For 7 crystals of four elements, the maximum atomic spin moment, volume per atom, density and Debye temperature were calculated with PBEsol, using the unnamed code, and are collected in the table.

| crystal | structure | max. spin moment of an atom (μB) | volume per atom (Å³) | density (g/cm³) | elastic Debye temperature (K) |
|---|---|---|---|---|---|
| AlFeNiIr | Pmmm | 2.75 | 12.41 | 11.165 | 394 |
| Fe6SiGeB | P-6 | 2.22 | 10.68 | 7.715 | 534 |
| KLaMoO4 | P4/nmm | 0.41 | 14.49 | 5.531 | 384 |
| TiAl5AgMo | P4/mmm | 0.46 | 15.36 | 5.223 | 511 |
| SrEuMg4Sb4 | P2/m | 6.84 | 29.01 | 4.716 | 260 |
| Ca2TiFeO6 | P4/mmm | 2.47 | 10.81 | 4.298 | 737 |
| MgMnC2O6 | R-3 | 4.16 | 9.68 | 3.417 | 619 |

In general, the volume per atom is smaller where the Debye temperature is higher. Not all crystals follow this pattern. For TiAl5AgMo, the Debye temperature is 511 K and thus higher than the 394 K of AlFeNiIr, while the volume per atom of TiAl5AgMo (15.36 Å³) is larger than that of AlFeNiIr (12.41 Å³). Of the listed crystals, Ca2TiFeO6 has the highest Debye temperature, at 737 K, and SrEuMg4Sb4 the lowest, at 260 K. Among the listed crystals, 3 contain oxygen. Their mean Debye temperature is 580 K, compared with 425 K for the rest. The synthesis of all of these crystals is not shown to be possible by such calculations. Some exist only on paper.